## Crystals of space group Pm: mean nearest-neighbour distance and density

The table lists 10 crystals of space group Pm with their mean nearest-neighbour distance and density. We calculate all values with PET-OMat-S in UPET.

```
crystal     mean nearest-neighbour distance (Å)  density (g/cm³)
Al3In2B3N8                                 1.70            4.717
CoGeSnO4                                   1.93            4.265
Hf2WSiO8                                   1.96            8.423
Si6SnC                                     2.17            3.304
HfTa2Mo3C6                                 2.18           11.290
TaVS5                                      2.31            4.145
Si3Ge5                                     2.42            4.147
Ni2PdPtGe4                                 2.43            9.694
AlIn3AsP3                                  2.49            4.368
Ti2TaNbSi8                                 2.51            5.585
```

Compare the mean nearest-neighbour distance with the density. No clear trend links them in this set. HfTa2Mo3C6 has the highest density in the table, at 11.290 g/cm³. Si6SnC has the lowest, at 3.304 g/cm³.